All values of outward shift of the neighbours and maximum shift of a host atom in this table come from SevenNet-l3i5+D3(BJ) calculations performed with SevenNet on 13 point defects in crystals that contain fluorine.

\begin{tabular}{lrrrr}
\hline
crystal & crystal structure & defect & mean outward shift of neighbours (Å) & max. shift of a host atom (Å) \\
\hline
RbBF4 & Cmcm & Rb vacancy, cell of 35 atoms & 0.11 & 0.6 \\
LiPF6 & R-3 & F vacancy, +3\% biaxial strain in the (0001) plane, cell of 31 atoms & 0.09 & 0.4 \\
AgHF2 & R-3m & Ag vacancy, cell of 51 atoms & 0.34 & 0.3 \\
KCaCO3F & P-6m2 & K vacancy, cell of 27 atoms & 0.13 & 0.3 \\
Mg3ZnF8 & Immm & F vacancy (site 1 of 3), cell of 35 atoms & 0.19 & 0.2 \\
RbAsF6 & R-3 & F vacancy, cell of 23 atoms & 0.01 & 0.2 \\
Cs2HfF6 & P-3m1 & Cs vacancy, cell of 26 atoms & 0.06 & 0.1 \\
AlF3 & R-3c & Al vacancy, cell of 31 atoms & 0.06 & 0.1 \\
BaIF & P4/nmm & I vacancy, cell of 23 atoms & -0.02 & 0.1 \\
BaSrF4 & R-3m & F vacancy (4-fold site), cell of 23 atoms & 0.03 & 0.1 \\
BaF2 & fluorite & F vacancy, cell of 23 atoms & 0.06 & 0.1 \\
SrF2 & fluorite & F vacancy, cell of 23 atoms & 0.06 & 0.1 \\
BaClF & P4/nmm & Cl vacancy, cell of 23 atoms & -0.01 & 0.1 \\
\hline
\end{tabular}

- In most cases, a larger maximum shift of a host atom goes together with a larger outward shift of the neighbours.
- This does not hold for the F vacancy in RbAsF6 compared with the Cs vacancy in Cs2HfF6. With a larger maximum shift of a host atom, 0.2 Å versus 0.1 Å, the F vacancy in RbAsF6 nonetheless has a smaller outward shift of the neighbours, 0.01 Å versus 0.06 Å.
- Among these crystals, the Ag vacancy in AgHF2 has the largest outward shift of the neighbours, 0.34 Å, and the I vacancy in BaIF the smallest outward shift of the neighbours, -0.02 Å.